### On the Debye temperature and formation energy of crystals of two elements

The Debye temperature and formation energy of 7 crystals of two elements were calculated with r2SCAN by means of the unnamed code. The values are reported in the table below.

```
crystal	structure	elastic Debye temperature (K)	formation energy (eV/atom)
ThPt	Cmcm	158.55	-1.315
YBi	rock salt	223.26	-1.145
VPt3	Cu3Au type	349.09	-0.525
Zr3Al	Pm-3n	352.80	-0.266
TiMo3	Pm-3n	380.80	0.007
CoGe2	I4/mcm	422.99	0.050
WSi2	P6_222	566.78	-0.240
```

The values of the Debye temperature extend from 158.55 K, obtained for ThPt, up to 566.78 K, obtained for WSi2. The Debye temperature and the formation energy are broadly related in the same sense, a higher Debye temperature usually going with a higher formation energy. Comparison of WSi2 with TiMo3 shows a departure from this pattern. The Debye temperature of WSi2 is higher (566.78 K compared with 380.80 K), whereas its formation energy is lower (-0.240 eV/atom compared with 0.007 eV/atom).